# Crystals of two elements: densities of states near the Fermi level

VASP 6.6.1 calculations with LAK give the densities of states near the Fermi level listed here for 13 crystals of two elements. Structures had been relaxed with PBEsol before these calculations. The atomic mass column is taken from the chemical formula alone.

```
crystal            mean atomic mass (u)  DOS within 0.2 eV of the Fermi level (states/eV per atom)
Ge3Pb (P-6m2)                       106                                                      0.095
Au2I3 (R-3c)                        155                                                      0.786
MnCo3 (Pmmm)                         58                                                      0.647
CuGe2 (I4/mmm)                       70                                                      0.379
ScAu2 (I4/mmm)                      146                                                      0.328
Ge3Sn (R3m)                          84                                                      0.019
TiIn (P4/mmm)                        81                                                      0.645
In2Au (CdI2 type)                   142                                                      0.329
NiW (R-3m)                          121                                                      1.004
Nb4Te3 (R-3m)                       108                                                      0.976
Ta2Be (I4/mcm)                      124                                                      0.530
NiTe (NiAs type)                     93                                                      0.569
Nb2C (CdI2 type)                     66                                                      0.283
```

Sorting by the density of states near the Fermi level leaves the mean atomic mass without a clear pattern. Density of states near the Fermi level ranges from 0.019 states/eV per atom for Ge3Sn to 1.004 states/eV per atom for NiW.